**Calculated effective hole mass and band gap of crystals that contain gallium**

Runs with PBE in SIESTA 5.4.2 give the effective hole mass and band gap of 6 crystals that contain gallium shown below. A prior relaxation with LDA supplies the structures used here. The atomic mass column needs no calculation. Each value derives from the formula.

<table>
<tr><th>crystal</th><th>structure</th><th>hole mass (mₑ)</th><th>mean atomic mass (u)</th><th>band gap (eV)</th></tr>
<tr><td>GaAlSb2</td><td>Cm</td><td>0.145</td><td>85.1</td><td>0.63</td></tr>
<tr><td>Ga5As4P</td><td>I-4</td><td>0.136</td><td>67.9</td><td>1.16</td></tr>
<tr><td>AlGa4As3P2</td><td>R3m</td><td>0.179</td><td>59.3</td><td>1.20</td></tr>
<tr><td>Sr2NbGaO6</td><td>P4/mmm</td><td>1.287</td><td>43.4</td><td>0.75</td></tr>
<tr><td>Sc2AlGaO6</td><td>P-6m2</td><td>1.125</td><td>28.3</td><td>3.40</td></tr>
<tr><td>ScAl2GaN4</td><td>P3m1</td><td>0.909</td><td>28.1</td><td>2.92</td></tr>
</table>

A higher mean atomic mass mostly comes with a smaller band gap. Compare Ga5As4P with Sr2NbGaO6: the mean atomic mass of Ga5As4P is higher at 67.9 u (against 43.4 u), but its band gap of 1.16 eV is larger than the 0.75 eV of Sr2NbGaO6. The band gap is largest for Sc2AlGaO6, at 3.40 eV, and smallest for GaAlSb2, at 0.63 eV.